# Table of densities of states near the Fermi level: crystals that contain selenium

I computed the densities of states near the Fermi level for 11 crystals that contain selenium with LAK, using VASP, and collect the results in the following table. I took the crystal structures from earlier relaxations with PBE+D3(BJ). I obtained the mean atomic mass from the formula of each crystal, not from the calculations.

| crystal | DOS within 0.2 eV of the Fermi level (states/eV per atom) | mean atomic mass (u) |
|---|---|---|
| Hf2Te3Se (P3m1) | 0.144 | 136.5 |
| HfTeSe (P3m1) | 0.121 | 128.4 |
| Pt2TeSe2S (Pm) | 0.175 | 118.0 |
| HfSe2 (fluorite) | 0.210 | 112.1 |
| SnTeSe (P6_3mc) | 0.502 | 108.4 |
| ZrTiTe2Se2 (P2/m) | 0.228 | 92.0 |
| Cu4Te3Se (P4mm) | 0.520 | 89.5 |
| TaMoSe2S2 (P3m1) | 0.397 | 83.2 |
| NbMoSe2S2 (P3m1) | 0.447 | 68.5 |
| VMoSe2S2 (P3m1) | 0.127 | 61.5 |
| Ti2SeS3 (P3m1) | 0.130 | 45.1 |

I looked for a connection between the density of states near the Fermi level and the mean atomic mass but see none that is clear. In the series VMoSe2S2 0.127 states/eV per atom, NbMoSe2S2 0.447 states/eV per atom, TaMoSe2S2 0.397 states/eV per atom, one element moves down its group, but the density of states near the Fermi level does not change in one direction. I find the highest density of states near the Fermi level for Cu4Te3Se (0.520 states/eV per atom) and the lowest for HfTeSe (0.121 states/eV per atom). Averaged over the 3 crystals that contain hafnium, the density of states near the Fermi level is 0.158 states/eV per atom. The remaining crystals average 0.316 states/eV per atom.